I ran PBE calculations in Quantum ESPRESSO for 12 silicon vacancies in crystals that contain silicon. The table gives the resulting density of states near the Fermi level, outward shift of the neighbours and maximum shift of a host atom for each of them.

\begin{tabular}{lrrrrr}
\hline
crystal & crystal structure & defect & DOS within 0.4 eV of the Fermi level (states/eV per atom) & mean outward shift of neighbours (Å) & max. shift of a host atom (Å) \\
\hline
Si5GeC4 & Imm2 & Si vacancy (next to 3 C), cell of 29 atoms & 0.085 & 0.042 & 1.93 \\
Si5C & C2/m & Si vacancy (site 3 of 5), cell of 23 atoms & 0.225 & 0.354 & 0.35 \\
SrAuSi3 & I4mm & Si vacancy (5-fold site), cell of 24 atoms & 0.281 & 0.167 & 0.25 \\
NiSi2 & fluorite & Si vacancy, cell of 23 atoms & 0.294 & 0.047 & 0.06 \\
W3Si5Ge & Cm & Si vacancy (site 2 of 5), cell of 26 atoms & 0.335 & -0.031 & 0.14 \\
W2MoSi6 & Fmmm & Si vacancy (next to 3 Mo, 5 Si and 2 W), cell of 26 atoms & 0.348 & -0.002 & 0.12 \\
Pd3Pt3Si2Ge & P-62m & Si vacancy, cell of 26 atoms & 0.355 & -0.056 & 0.15 \\
NbSi2 & P6\_222 & Si vacancy, cell of 26 atoms & 0.359 & -0.025 & 0.10 \\
W2SiGe & Pmm2 & Si vacancy, cell of 31 atoms & 0.453 & -0.034 & 0.17 \\
WMoSi2 & P-6m2 & Si vacancy, cell of 35 atoms & 0.508 & -0.013 & 0.10 \\
Ti8Si7Ge & P2/m & Si vacancy (site 3 of 5), cell of 31 atoms & 0.689 & -0.019 & 0.07 \\
Cr3Si & Pm-3n & Si vacancy, cell of 31 atoms & 0.704 & -0.054 & 0.05 \\
\hline
\end{tabular}

A higher density of states near the Fermi level tends to come with a smaller maximum shift of a host atom here, although the pattern is not strict. Compare the Si vacancy in W2SiGe with the Si vacancy in NiSi2: with density of states near the Fermi level values of 0.453 states/eV per atom and 0.294 states/eV per atom, the density of states near the Fermi level of the Si vacancy in W2SiGe is higher. Its maximum shift of a host atom, however, is larger, at 0.17 Å against 0.06 Å. Of all entries, the Si vacancy in Si5GeC4 has the largest maximum shift of a host atom, at 1.93 Å, and the Si vacancy in Cr3Si the smallest, at 0.05 Å.